For 10 crystals of space group I4_1/amd that contain oxygen we computed the static permittivity and density with r2SCAN+D3(BJ) in the unnamed plane-wave code, and the results are collected in the table.

```
crystal  static relative permittivity  density (g/cm³)
ZrGeO4                           14.4            5.387
BSbO4                            11.7            6.102
TiO2                             44.7            3.909
HfSiO4                           11.5            6.991
TaBO4                            14.2            8.049
PaYO4                            21.6            8.321
BaCu2O2                          14.4            6.081
NbBO4                            16.5            5.263
ZrSiO4                           12.2            4.665
HfGeO4                           13.4            7.560
```

PaYO4 has the highest density in the table, at 8.321 g/cm³, and TiO2 has the lowest density, at 3.909 g/cm³. For this set of crystals there is no obvious connection between the static permittivity and the density. The static permittivity of ZrGeO4 (14.4) is very close to that of TaBO4 (14.2), while the density is clearly different: 5.387 g/cm³ for ZrGeO4 and 8.049 g/cm³ for TaBO4.